Calculated maximum atomic spin moment and maximum gap near the Fermi level of point defects in crystals that contain aluminium

For 7 point defects in crystals that contain aluminium, the maximum atomic spin moment and maximum gap near the Fermi level were calculated with r2SCANh using VASP. The results are collected in the following table. Prior to these calculations, all structures had been relaxed using r2SCAN.

| crystal | crystal structure | defect | max. spin moment of an atom (μB) | max. gap near the Fermi level (eV) |
|---|---|---|---|---|
| AlInAs2 | R3m | In vacancy, cell of 27 atoms | 0.309 | 0.67 |
| Al3GaP4 | Amm2 | P vacancy (next to 4 Al), cell of 31 atoms | 0.090 | 1.15 |
| AlAs | zinc blende | Ni-doped, cell of 32 atoms | 1.423 | 0.94 |
| AlCuSe2 | I-42d | Sn-doped, cell of 32 atoms | 0.000 | 0.67 |
| ScAlInN3 | P3m1 | N interstitial, cell of 49 atoms | 0.410 | 1.60 |
| Al3GaInP5 | R3m | P vacancy (site 2 of 5), cell of 29 atoms | 0.078 | 0.64 |
| Al4In2P5N | Cm | P-on-Al antisite (site 3 of 4), cell of 24 atoms | 0.000 | 0.42 |

Crystals with a larger maximum atomic spin moment tend to have a larger maximum gap near the Fermi level as well. The tendency does not hold for the P vacancy in Al3GaInP5 and Sn-doped AlCuSe2. Although the maximum atomic spin moment of the P vacancy in Al3GaInP5 is larger (0.078 μB, compared with 0.000 μB), its maximum gap near the Fermi level of 0.64 eV is smaller than the 0.67 eV of Sn-doped AlCuSe2. For the 3 entries that contain phosphorus, the maximum atomic spin moment averages 0.056 μB. The remaining entries average 0.535 μB.